Distance to the site's neighbours, change in volume per atom and maximum gap near the Fermi level across phosphorus-doped crystals

The distance to the site's neighbours, change in volume per atom and maximum gap near the Fermi level in this table came from r2SCAN calculations run in VASP, one for each of the 8 phosphorus-doped crystals.

<table>
<tr><th>crystal</th><th>crystal structure</th><th>defect</th><th>mean distance to neighbours (Å)</th><th>change in volume (%)</th><th>max. gap near the Fermi level (eV)</th></tr>
<tr><td>Cd2HgS3</td><td>I-4m2</td><td>P-doped, cell of 30 atoms</td><td>2.50</td><td>0.0</td><td>0.77</td></tr>
<tr><td>MgHgSe2</td><td>R3m</td><td>P-doped, cell of 28 atoms</td><td>2.46</td><td>-0.9</td><td>0.74</td></tr>
<tr><td>Si5Ge7</td><td>R3</td><td>P-doped, cell of 24 atoms</td><td>2.38</td><td>-0.1</td><td>0.35</td></tr>
<tr><td>SiGe3</td><td>R3m</td><td>P-doped, cell of 28 atoms</td><td>2.38</td><td>-1.0</td><td>0.55</td></tr>
<tr><td>Si5Ge</td><td>Cmc2_1</td><td>P-doped, cell of 36 atoms</td><td>2.36</td><td>-0.4</td><td>0.44</td></tr>
<tr><td>Mg7ZnO8</td><td>P2/m</td><td>P-doped, cell of 32 atoms</td><td>2.32</td><td>6.9</td><td>2.17</td></tr>
<tr><td>ScAl5N6</td><td>C2/m</td><td>P-doped, cell of 36 atoms</td><td>2.27</td><td>5.3</td><td>2.66</td></tr>
<tr><td>NaO</td><td>P-62m</td><td>P-doped, cell of 36 atoms</td><td>1.64</td><td>6.2</td><td>1.02</td></tr>
</table>

As a tendency rather than a strict rule, the crystals with the larger changes in volume per atom also had the larger maximum gaps near the Fermi level. An exception we marked was P-doped Si5Ge7. Its change in volume per atom of -0.1 % was larger than the -0.9 % of P-doped MgHgSe2, but its maximum gap near the Fermi level of 0.35 eV came out smaller than the 0.74 eV of P-doped MgHgSe2. Averaged over the 3 crystals that contain germanium, the change in volume per atom came to -0.5 %, and over the rest to 3.5 %.